## Calculated Fermi velocity and density of states near the Fermi level for crystals that contain molybdenum

Calculated values only: Fermi velocity and density of states near the Fermi level of 9 crystals that contain molybdenum, obtained with ABINIT 10.8.3 at the WC level. All calculations start from structures relaxed with r2SCAN. No calculation lies behind the mean atomic mass. It is fixed by the composition in the formula.

| crystal | structure | mean Fermi velocity (×10⁵ m/s) | DOS within 0.2 eV of the Fermi level (states/eV per atom) | mean atomic mass (u) |
|---|---|---|---|---|
| MoB | Cmcm | 5.793 | 0.46 | 53.4 |
| AlMo | Cmmm | 6.068 | 0.57 | 61.5 |
| TiMoN2 | P4/mmm | 5.367 | 0.61 | 43.0 |
| ZrMoN2 | P4/mmm | 5.004 | 0.66 | 53.8 |
| HfMoCN | P3m1 | 3.153 | 0.69 | 75.1 |
| ZrMoCN | P3m1 | 2.874 | 0.75 | 53.3 |
| TiMoCN | P3m1 | 2.575 | 0.88 | 42.5 |
| NiMo | P4/mmm | 3.877 | 1.08 | 77.3 |
| TiTaMo2 | Heusler | 4.894 | 1.20 | 105.2 |

In general, the Fermi velocity falls as the density of states near the Fermi level rises, with a few departures. Not every pair fits. TiTaMo2 has 1.20 states/eV per atom for the density of states near the Fermi level and ZrMoCN has 0.75 states/eV per atom, but the Fermi velocity of TiTaMo2 (4.894 ×10⁵ m/s) is higher than that of ZrMoCN (2.874 ×10⁵ m/s). Averaged over the 3 crystals that contain carbon, the Fermi velocity is 2.867 ×10⁵ m/s, against 5.167 ×10⁵ m/s for the rest.